Survey of mean nearest-neighbour distance and surface energy in films with (11-20) faces

Calculations with PET-OMAD-S in UPET 0.3.1 gave the mean nearest-neighbour distance and surface energy of the 19 films with (11-20) faces shown below.

| crystal | crystal structure | film | mean nearest-neighbour distance (Å) | surface energy (J/m²) |
|---|---|---|---|---|
| BN(11-20) | wurtzite | 7.6 Å | 1.49 | 2.478 |
| B2PN(11-20) | P3m1 | 4.3 Å | 1.60 | 0.722 |
| AlGaO3(11-20) | R3c | 9.8 Å | 1.86 | 1.746 |
| ZrTiC2(11-20) | R-3m | 6.4 Å | 2.05 | 3.374 |
| Y2ScAlN4(11-20) | R3m | 6.6 Å | 2.06 | 1.947 |
| WN(11-20) | WC type | 11.4 Å | 2.13 | 1.857 |
| GeSn3C2(11-20) | P3m1 | 5.6 Å | 2.16 | 0.813 |
| Cu2AsBr(11-20) | P3m1 | 3.5 Å | 2.28 | 0.292 |
| Zn2TeS(11-20) | P3m1 | 8.1 Å | 2.35 | 0.207 |
| ScAl2P3(11-20) | P-6m2 | 3.6 Å | 2.40 | 0.748 |
| Zn2TeSe(11-20) | P3m1 | 8.2 Å | 2.45 | 0.257 |
| Al4CuIr(11-20) | R-3m | 6.2 Å | 2.46 | 1.443 |
| Cd2SeS(11-20) | P3m1 | 4.2 Å | 2.48 | 0.301 |
| Ga2SbAs(11-20) | P3m1 | 8.3 Å | 2.48 | 0.467 |
| AlCu(11-20) | WC type | 11.0 Å | 2.49 | 1.232 |
| Re(11-20) | hcp | 5.5 Å | 2.56 | 3.387 |
| CaAl2Si2(11-20) | P-3m1 | 8.3 Å | 2.57 | 1.016 |
| Li3GaIn(11-20) | R3m | 9.0 Å | 2.72 | 0.685 |
| Ag(11-20) | R-3m | 7.1 Å | 2.77 | 1.230 |

Re(11-20) shows the highest surface energy of the set, 3.387 J/m², and Zn2TeS(11-20) the lowest, 0.207 J/m². No clear relation between surface energy and mean nearest-neighbour distance is apparent in this table.